Here are the calculated band gap, density and volume per atom for 12 crystals that contain hafnium, obtained with PBEsol in the unnamed code. The mean atomic mass in the table is not a calculated result. It follows from the formula.

```
crystal           structure  band gap (eV)  density (g/cm³)  volume per atom (Å³)  mean atomic mass (u)
HfSi2                  Cmcm            0.0              8.2                 15.87                 78.22
HfO2                   Pnma            3.3             11.9                  9.79                 70.16
Hf8Si15                  Pm            0.0              8.1                 16.43                 80.40
HfPbO3     cubic perovskite            2.4             10.3                 13.98                 86.74
HfSiO4             I4_1/amd            5.4              7.0                 10.77                 45.10
Hf3C2                  R-3m            0.0             12.7                 14.58                111.90
Hf6Al2O15                P2            4.0              8.9                 11.10                 59.34
Hf2N                 rutile            0.0             13.6                 15.09                123.66
HfO2                 rutile            3.9              9.3                 12.48                 70.16
HfSi3            Cu3Au type            0.0              7.2                 15.18                 65.69
HfO2                    R3m            4.3             10.7                 10.85                 70.16
HfO3                 P2_1/m            3.4              7.9                 11.93                 56.62
```

Crystals with a larger volume per atom mostly have a smaller band gap, though not without exceptions. Hf6Al2O15 and HfO2 (Pnma) go against this. The volume per atom of Hf6Al2O15 is larger (11.10 Å³ against 9.79 Å³), but its band gap is larger (4.0 eV against 3.3 eV). Split the table by whether the crystals contain oxygen: the 7 that do average 3.8 eV in band gap, the others 0.0 eV.